# Debye temperature and estimated Vickers hardness in a set of crystals of two elements

We calculated the Debye temperature and estimated Vickers hardness of 9 crystals of two elements with PET-OMAD-S, using UPET. The table shows the results.

| crystal | structure | elastic Debye temperature (K) | estimated Vickers hardness (GPa) |
|---|---|---|---|
| Si3Ge11 | R3m | 351.3 | 6 |
| Si7Sn | P3m1 | 433.4 | 6 |
| BP | wurtzite | 981.0 | 21 |
| Si9C | Cm | 620.6 | 9 |
| Sn3N4 | I-43d | 341.6 | 6 |
| GaP | wurtzite | 397.5 | 7 |
| Si5C | I-4m2 | 642.1 | 9 |
| AlN | R3m | 901.5 | 17 |
| SiGe9 | Cm | 333.3 | 6 |

The Debye temperature of BP, 981.0 K, is the highest value in the table, and that of SiGe9, 333.3 K, is the lowest. As a tendency, the Debye temperature increases with the estimated Vickers hardness, so crystals with a higher estimated Vickers hardness mostly show a higher Debye temperature. GaP goes against this tendency: its estimated Vickers hardness is higher than that of Si7Sn (7 GPa against 6 GPa), yet its Debye temperature is lower (397.5 K against 433.4 K).